The table below contains 11 crystals that contain nickel, together with their minimum optical phonon frequency and Fermi velocity as calculated in VASP with LDA.

| crystal | structure | min. optical phonon at Γ (cm⁻¹) | mean Fermi velocity (×10⁵ m/s) |
|---|---|---|---|
| Ni3Au | Cu3Au type | 143.37 | 2.17 |
| CoNi3 | Cu3Au type | 219.39 | 2.22 |
| MnNi | P4/mmm | 261.48 | 3.01 |
| TaAl2Ni | I-4m2 | 122.96 | 3.17 |
| NiW2 | fluorite | 127.25 | 4.00 |
| NiIrSi2 | P4mm | 142.08 | 4.36 |
| NiW | P4/mmm | 176.05 | 4.40 |
| Ni2CuSn | Heusler | 164.79 | 6.54 |
| NiPdSi2 | P4mm | 153.16 | 6.54 |
| NiPtSi | half-Heusler | 195.75 | 6.89 |
| NiPdSi | half-Heusler | 216.68 | 7.21 |

The highest Fermi velocity in the table belongs to NiPdSi, at 7.21 ×10⁵ m/s, and the lowest to Ni3Au, at 2.17 ×10⁵ m/s. There is no clear tendency linking the Fermi velocity to the minimum optical phonon frequency here.